Crystals of space group P4/mmm that contain oxygen compared by band gaps

The values of band gaps in this table are calculated, not measured. They come from BLYP runs in VASP for 7 crystals of space group P4/mmm that contain oxygen. The crystal structures had been relaxed with PBEsol before these calculations. The column of mean atomic mass comes from the formula, not from the calculations.

| crystal | band gap (eV) | mean atomic mass (u) |
|---|---|---|
| Sr2TiSnO6 | 2.9 | 43.8 |
| Ba2TiSnO6 | 2.5 | 53.7 |
| Ba2ZrSnO6 | 3.4 | 58.1 |
| ZrRu2PbO6 | 0.0 | 59.7 |
| Ru2SnPbO6 | 0.0 | 62.4 |
| Ba2ZrPbO6 | 1.6 | 66.9 |
| HfRu2PbO6 | 0.0 | 68.4 |

Averaged over the 3 crystals that contain ruthenium, the band gap is 0.0 eV. Averaged over all others, it is 2.6 eV. Where the mean atomic mass is higher, the band gap is mostly smaller. Compare Ba2ZrPbO6 with ZrRu2PbO6. The mean atomic mass of Ba2ZrPbO6 is higher, at 66.9 u versus 59.7 u. Its band gap, at 1.6 eV versus 0.0 eV, is larger all the same.

The band gaps here come from BLYP. Such values are usually smaller than measured ones.